Below are 12 crystals of four elements with their density of states near the Fermi level, net spin moment per atom and degree of spin polarisation near the Fermi level, each calculated with AM05 using SIESTA 5.4.2. The geometries rest on a prior relaxation with PBEsol, a different method from the one used for the values.

```json
[
  {"crystal": "MnCo2Ni4Pt", "structure": "Pmm2", "DOS within 0.2 eV of the Fermi level (states/eV per atom)": 1.53, "net moment per atom (μB)": 1.01, "degree of spin polarisation (%)": 19.59},
  {"crystal": "MnCo2Ni4Ru", "structure": "Pmm2", "DOS within 0.2 eV of the Fermi level (states/eV per atom)": 1.41, "net moment per atom (μB)": 0.81, "degree of spin polarisation (%)": 6.25},
  {"crystal": "MnFeCo3Ni3", "structure": "P4mm", "DOS within 0.2 eV of the Fermi level (states/eV per atom)": 1.28, "net moment per atom (μB)": 1.28, "degree of spin polarisation (%)": 4.03},
  {"crystal": "ZnCo3Ni3Pd", "structure": "P4mm", "DOS within 0.2 eV of the Fermi level (states/eV per atom)": 1.21, "net moment per atom (μB)": 0.86, "degree of spin polarisation (%)": 70.81},
  {"crystal": "MnFe3Pd2Pt2", "structure": "Pmmm", "DOS within 0.2 eV of the Fermi level (states/eV per atom)": 1.14, "net moment per atom (μB)": 1.66, "degree of spin polarisation (%)": 42.40},
  {"crystal": "Li2FeCoO4", "structure": "I-4m2", "DOS within 0.2 eV of the Fermi level (states/eV per atom)": 0.62, "net moment per atom (μB)": 0.45, "degree of spin polarisation (%)": 51.15},
  {"crystal": "AlFeCu3Pd3", "structure": "P-4m2", "DOS within 0.2 eV of the Fermi level (states/eV per atom)": 0.61, "net moment per atom (μB)": 0.46, "degree of spin polarisation (%)": 61.33},
  {"crystal": "ZrNbVN3", "structure": "Imm2", "DOS within 0.2 eV of the Fermi level (states/eV per atom)": 0.55, "net moment per atom (μB)": 0.10, "degree of spin polarisation (%)": 17.90},
  {"crystal": "Ba2ZrRuO6", "structure": "P4/mmm", "DOS within 0.2 eV of the Fermi level (states/eV per atom)": 0.49, "net moment per atom (μB)": 0.03, "degree of spin polarisation (%)": 3.03},
  {"crystal": "Li2FeCoO4", "structure": "P2/m", "DOS within 0.2 eV of the Fermi level (states/eV per atom)": 0.46, "net moment per atom (μB)": 0.57, "degree of spin polarisation (%)": 11.35},
  {"crystal": "Ba2CuMoSe6", "structure": "I4/m", "DOS within 0.2 eV of the Fermi level (states/eV per atom)": 0.46, "net moment per atom (μB)": 0.12, "degree of spin polarisation (%)": 81.69},
  {"crystal": "La2ScFeO6", "structure": "P4/mmm", "DOS within 0.2 eV of the Fermi level (states/eV per atom)": 0.39, "net moment per atom (μB)": 0.25, "degree of spin polarisation (%)": 76.13}
]
```

MnCo2Ni4Pt shows the highest density of states near the Fermi level in the table, at 1.53 states/eV per atom, while La2ScFeO6 shows the lowest density of states near the Fermi level, at 0.39 states/eV per atom. The net spin moment per atom and the density of states near the Fermi level mostly rise together: a larger net spin moment per atom usually comes with a higher density of states near the Fermi level.

Compared with MnCo2Ni4Ru, MnFe3Pd2Pt2 has a larger net spin moment per atom (1.66 μB against 0.81 μB) and still a density of states near the Fermi level that is lower (1.14 states/eV per atom against 1.41 states/eV per atom). The 4 crystals that contain nickel have a mean density of states near the Fermi level of 1.36 states/eV per atom, the others a mean of 0.59 states/eV per atom.